Point defects in crystals that contain tin: maximum atomic spin moment and gap between filled and empty levels

The table below gives the maximum atomic spin moment and gap between filled and empty levels of 13 point defects in crystals that contain tin, which I calculated with PBEsol in CP2K. I took the structures from an earlier relaxation at the PBE level.

| crystal | crystal structure | defect | max. spin moment of an atom (μB) | gap between filled and empty levels (eV) |
|---|---|---|---|---|
| Zn2HgSn3P6 | P-4m2 | Sn vacancy (site 2 of 2), cell of 23 atoms | 0.0 | 0.000 |
| Ge3Sn3N8 | P-6 | H interstitial, cell of 29 atoms | 0.9 | 0.481 |
| MgSn2PbO6 | R3 | N-doped, cell of 30 atoms | 0.4 | 0.169 |
| Sr2SnS4 | Ama2 | Sr vacancy (6-fold site), cell of 27 atoms | 0.5 | 0.192 |
| SnSe2 | I-42d | As-doped, cell of 30 atoms | 0.8 | 0.523 |
| BaSn2PbF8 | – | F vacancy (site 4 of 4), sheet, cell of 23 atoms | 0.9 | 1.158 |
| SiGeSnN4 | Pm | Sn vacancy (site 1 of 2), cell of 27 atoms | 0.9 | 0.000 |
| Rb2CaSnCl6 | R3 | Cl vacancy (site 1 of 2), cell of 29 atoms | 0.9 | 0.814 |
| Si3Ge4Sn | Pmm2 | Si vacancy (site 2 of 2), cell of 31 atoms | 0.0 | 0.000 |
| HfSnO4 | I4_1/amd | V-doped, cell of 24 atoms | 1.1 | 0.212 |
| Mg2GeSnO6 | R3 | Sb-doped, cell of 40 atoms | 0.4 | 0.000 |
| SnO2 | I4_1/amd | Sn vacancy, cell of 29 atoms | 0.7 | 0.000 |
| SnSiO4 | C222_1 | Si vacancy, cell of 23 atoms | 1.1 | 1.105 |

Where the gap between filled and empty levels is larger, the maximum atomic spin moment tends to be larger too. The Sr vacancy in Sr2SnS4 goes against this. Its gap between filled and empty levels is larger than that of the Sn vacancy in SiGeSnN4 (0.192 eV against 0.000 eV), yet its maximum atomic spin moment is smaller (0.5 μB against 0.9 μB).